Computed band gaps for a set of crystals of space group Ama2

The table holds band gaps for 8 crystals of space group Ama2. The values come from PBEsol calculations run in GPAW. The geometries come from a prior relaxation with PBE. No calculation lies behind the mean atomic mass. The formula fixes it. These results say nothing about whether all the crystals can be made, and some are purely hypothetical.

```
crystal     band gap (eV)  mean atomic mass (u)
Zn4TeSe2S             1.0                    72
HfWN2                 0.0                    98
SrCu2PbSe4            0.0                    92
CaCO3                 4.5                    20
TaW3                  0.0                   183
KVCu2Se4              0.8                    67
SrCu2SnSe4            0.3                    81
SrTiCu2Se4            0.7                    72
```

On the whole, as mean atomic mass rises, band gap falls, with some departures. Compare Zn4TeSe2S with KVCu2Se4: mean atomic mass 72 u against 67 u, band gap 1.0 eV against 0.8 eV. The mean atomic mass of Zn4TeSe2S is higher, yet its band gap is larger.